SCAN calculations performed in GPAW provide the formation energy and volume per atom of the 8 crystals of space group P-43m collected here. Of the quantities in the table, the mean atomic mass alone is fixed by the formula and is not a calculated result.

```
crystal     formation energy (eV/atom)  mean atomic mass (u)  volume per atom (Å³)
Ge5C3                            0.608                 49.90                  14.4
AlB3P4                          −0.292                 22.91                  13.8
AlGa3P4                         −0.531                 45.01                  20.5
Li4Zn4As3P                      −0.580                 45.42                  16.6
Li4Zn4AsP3                      −0.610                 38.09                  15.8
Zn4SeS3                         −0.925                 54.58                  20.1
Ca4GeBr4                        −1.578                 61.40                  35.3
Ba4GeBr4                        −1.764                104.62                  47.5
```

Ba4GeBr4 and AlB3P4 mark the two ends of the volume per atom range, at 47.5 Å³ and 13.8 Å³ respectively. Formation energy and volume per atom are negatively correlated in this set: crystals whose formation energy is higher mostly have a smaller volume per atom. This does not apply to every pair. AlGa3P4 has a higher formation energy than Li4Zn4AsP3 (−0.531 eV/atom and −0.610 eV/atom) and nevertheless a larger volume per atom (20.5 Å³ and 15.8 Å³). The 3 crystals that contain germanium have a mean volume per atom of 32.4 Å³, compared with 17.4 Å³ for the others.